# Project table of films that contain silicon with minimum direct gap and ionisation energy

Below are calculated minimum direct gap and ionisation energy for 14 films that contain silicon. The method throughout is PBEsol, and the code is CP2K 2026.2. Keep in mind that the geometries were taken from an r2SCAN relaxation done beforehand.

```
crystal,crystal structure,film,minimum direct gap (eV),ionisation energy (eV)
SiGe2(001),C2/c,"6.5 Å, H-capped",1.117,4.3
Si3Ge2(001),C2/m,"10.7 Å, H-capped",1.257,4.9
Si5Sn(11-20),P3m1,"8.0 Å, H-capped",1.158,4.6
CuSi2N3(110),Cmc2_1,9.5 Å,2.039,4.6
Si3Sn(11-20),P3m1,"6.0 Å, H-capped",2.469,5.1
Si2GeSnC2(100),I-4m2,3.5 Å,0.447,4.1
HfSi2C3(110),Cmc2_1,9.9 Å,0.715,3.7
NbSi3C4(11-20),R3m,6.3 Å,0.272,4.6
SiO2(001),C2/c,13.7 Å,1.994,6.8
Sr2HfSiO6(110),Fm-3m,10.9 Å,1.419,5.3
SiSn(0001),P-6m2,"20.9 Å, H-capped",0.213,4.3
ZnSi2SnO6(001),C2/c,5.1 Å,4.035,6.8
Li2SiO3(110),Cmc2_1,14.0 Å,4.411,5.7
Ge2SiN4(010),P2_1/m,7.6 Å,0.950,5.9
```

Crystals with a higher ionisation energy tend to have a larger minimum direct gap as well, though this is a tendency and not a strict rule. For Ge2SiN4(010) and CuSi2N3(110) the rule breaks down. The ionisation energy is 5.9 eV for Ge2SiN4(010) and 4.6 eV for CuSi2N3(110), while the minimum direct gap is 0.950 eV for Ge2SiN4(010) and 2.039 eV for CuSi2N3(110), so the minimum direct gap of Ge2SiN4(010) is smaller. Averaged over the 4 crystals that contain oxygen, the minimum direct gap is 2.965 eV, compared with 1.064 eV for the remaining ones.